## Crystals that contain boron: mean nearest-neighbour distance and density of states near the Fermi level

Calculations with optB86b-vdW in VASP 6.6.1 gave the mean nearest-neighbour distance and density of states near the Fermi level of 16 crystals that contain boron. The table shows the results. The mean atomic mass is not a calculated result. It follows from the formula.

| crystal | mean nearest-neighbour distance (Å) | mean atomic mass (u) | DOS within 0.2 eV of the Fermi level (states/eV per atom) |
|---|---|---|---|
| AlBAs2 (P-3m1) | 2.3213 | 46.9 | 0.35 |
| AgSiB (P6_3/mmc) | 2.2795 | 48.9 | 0.16 |
| SrPt6B2 (P6/mmm) | 2.2567 | 142.2 | 0.28 |
| CaPt6B2 (P6/mmm) | 2.2450 | 136.9 | 0.29 |
| YPt6B2 (P6/mmm) | 2.2438 | 142.3 | 0.29 |
| AlBP2 (P-3m1) | 2.2053 | 24.9 | 0.29 |
| ZrB2 (P6/mmm) | 2.0665 | 37.6 | 0.10 |
| ScB2 (P6/mmm) | 2.0488 | 22.2 | 0.31 |
| Ba2RuBO6 (Fm-3m) | 2.0160 | 48.3 | 0.42 |
| NbB2 (P6/mmm) | 2.0089 | 38.2 | 0.35 |
| TaB2 (P6/mmm) | 2.0043 | 67.5 | 0.33 |
| BSbN2 (P-6m2) | 1.9808 | 40.1 | 0.48 |
| MoB2 (P6/mmm) | 1.9661 | 39.2 | 0.50 |
| Cr3B4 (Immm) | 1.9243 | 28.5 | 0.67 |
| VB2 (P6/mmm) | 1.9171 | 24.2 | 0.41 |
| AlBN2 (P-3m1) | 1.7916 | 16.5 | 0.38 |

In this table, the density of states near the Fermi level of Cr3B4 is the highest, at 0.67 states/eV per atom. That of ZrB2 is the lowest, at 0.10 states/eV per atom. The mean nearest-neighbour distance tends to fall as the density of states near the Fermi level rises. When the density of states near the Fermi level is higher, the mean nearest-neighbour distance is mostly smaller. AlBAs2 and ZrB2 break the pattern. The density of states near the Fermi level is 0.35 states/eV per atom for AlBAs2 and 0.10 states/eV per atom for ZrB2. The mean nearest-neighbour distance is 2.3213 Å for AlBAs2 and 2.0665 Å for ZrB2, so that of AlBAs2 is larger.